## Ionisation energy, band gap and electron affinity for a set of films with (0001) faces

Below are calculated ionisation energy, band gap and electron affinity for 7 films with (0001) faces. The calculations used PW91 and ran in GPAW. The atom positions and cell shapes come from an earlier relaxation with PBE.

```
crystal,crystal structure,film,ionisation energy (eV),band gap (eV),electron affinity (eV)
Si15P2N18(0001),–,"7 Å, P at the surface",5.8,1.5,4.4
Al2O3(0001),R-3c,6.6 Å,6.9,4.9,2.0
Y2O3(0001),R-3c,10.1 Å,3.6,2.2,1.4
Ga2O3(0001),R-3c,4.5 Å,6.3,2.3,4.0
SiO2(0001),P3_121,9.2 Å,8.2,3.8,4.4
Si15As2N18(0001),–,"7 Å, As at the surface",5.4,1.1,4.2
Si15Sb2N18(0001),–,"7 Å, Sb at the surface",5.3,1.5,3.8
```

There is a clear trend. A higher ionisation energy tends to come with a larger band gap. A few crystals may break it. The tendency does not hold for Si15As2N18(0001) and Y2O3(0001). With 5.4 eV against 3.6 eV, Si15As2N18(0001) has the higher ionisation energy, but with 1.1 eV against 2.2 eV, its band gap is smaller. Group the crystals by whether they contain oxygen. The 4 that do have a mean band gap of 3.3 eV. The others have 1.4 eV. At the top for band gap stands Al2O3(0001), with 4.9 eV. At the bottom stands Si15As2N18(0001), with 1.1 eV.